For 10 films with (11-20) faces, the net spin moment per atom, surface energy and work function were calculated with PBEsol, using GPAW, and the results are collected in the following table.

```
crystal	crystal structure	film	net moment per atom (μB)	surface energy (J/m²)	work function (eV)
AlCo(11-20)	WC type	8.1 Å	0.313	2.222	4.19
AlCoNi(11-20)	P3m1	6.5 Å	0.467	2.025	4.42
NiPd(11-20)	R-3m	4.0 Å	0.593	2.132	4.76
CrFeTeSe(11-20)	P3m1	5.8 Å	0.681	0.165	4.79
LiCrPBr(11-20)	P3m1	3.5 Å	0.750	0.558	4.73
MnNiTe2(11-20)	R-3m	7.6 Å	0.850	0.680	4.58
CoPt(11-20)	WC type	9.4 Å	1.135	2.455	4.93
MnCdTe2(11-20)	P-3m1	6.2 Å	1.171	0.439	4.80
MnZnO2(11-20)	P-6m2	3.6 Å	1.230	0.859	3.51
CoNi(11-20)	WC type	6.1 Å	1.246	2.922	4.58
```

If the crystals are sorted by work function, the values of surface energy show no recognisable trend. The largest work function in the table is found for CoPt(11-20), at 4.93 eV, and the smallest work function for MnZnO2(11-20), at 3.51 eV.